Substitution energy and density of states near the Fermi level of 18 zinc-doped crystals, from PBE calculations in Quantum ESPRESSO.

| crystal | crystal structure | defect | substitution energy (eV) | DOS within 0.4 eV of the Fermi level (states/eV per atom) |
|---|---|---|---|---|
| CrNiAs | P-62m | Zn-doped, cell of 27 atoms | 1.04 | 0.6 |
| Be5Al4Fe2 | C2/m | Zn-doped, cell of 33 atoms | 0.79 | 0.4 |
| BaHg | CsCl type | Zn-doped, cell of 32 atoms | 0.75 | 0.8 |
| V6Ni16Si7 | Fm-3m | Zn-doped, cell of 29 atoms | 2.17 | 1.0 |
| PdPb2 | I4/mcm | Zn-doped, cell of 24 atoms | 0.53 | 0.5 |
| CuAu2 | P-3m1 | Zn-doped, cell of 27 atoms | -0.52 | 0.3 |
| Ni3Pt | Cu3Au type | Zn-doped, cell of 32 atoms | -0.17 | 1.5 |
| TiTaNbAl9 | Fmm2 | Zn-doped, cell of 36 atoms | 0.38 | 0.3 |
| LaAgPbSb | P4/nmm | Zn-doped, cell of 32 atoms | -0.13 | 0.6 |
| KCu4As2 | R-3m | Zn-doped, cell of 28 atoms | 0.94 | 0.2 |
| Li4In2CdPd | R3m | Zn-doped, cell of 32 atoms | 0.02 | 0.3 |
| AlNi | CsCl type | Zn-doped, cell of 32 atoms | 1.53 | 0.4 |
| Al10WMo | P312 | Zn-doped, cell of 36 atoms | 0.55 | 0.2 |
| Al4CuRh | I422 | Zn-doped, cell of 24 atoms | 0.48 | 0.4 |
| AlNiAg | I4mm | Zn-doped, cell of 27 atoms | 0.65 | 0.4 |
| Ti2Ga | P6_3/mmc | Zn-doped, cell of 36 atoms | 0.90 | 1.1 |
| InPt5P | P4/mmm | Zn-doped, cell of 28 atoms | 0.02 | 0.3 |
| SrAl2Si2 | P-3m1 | Zn-doped, cell of 30 atoms | 0.39 | 0.2 |

Substitution energy is highest for Zn-doped V6Ni16Si7 (2.17 eV) and lowest for Zn-doped CuAu2 (-0.52 eV). Between density of states near the Fermi level and substitution energy there is no clear trend in these data.

Defect energies are for neutral defects, with atoms exchanged with the pure elements.